Let us work through a set of 11 crystals that contain oxygen. Their band gaps were calculated with VASP at the rSCAN level and are listed below. Before these calculations, the crystal structures had been relaxed with PBE. The mean atomic mass needs no calculation of the electronic structure. The formula is enough to give it.

| crystal | structure | mean atomic mass (u) | band gap (eV) |
|---|---|---|---|
| LaYO3 | P3m1 | 55.16 | 4.44 |
| Sc2TeO2 | I4/mmm | 49.90 | 0.32 |
| FeAl2O4 | spinel | 24.83 | 0.00 |
| TiSiO4 | F-43m | 23.32 | 4.40 |
| In2O3 | Ia-3 | 55.53 | 1.46 |
| HfTiO4 | Pmmm | 48.39 | 2.19 |
| Zr2HfNbO8 | I-42m | 48.49 | 0.00 |
| AlCuO2 | R-3m | 30.63 | 2.10 |
| BaNb2Bi2O11 | R-3m | 57.32 | 1.10 |
| Ca2TiMoO6 | I4/m | 32.00 | 0.00 |
| NaScHf2O6 | I-42m | 52.09 | 3.53 |

Plotting band gap against mean atomic mass for this table would show a scatter without a clear trend. The mean atomic mass alone does not settle the band gap. For HfTiO4 and Zr2HfNbO8, the mean atomic mass is 48.39 u and 48.49 u, nearly equal, but the band gap is 2.19 eV and 0.00 eV.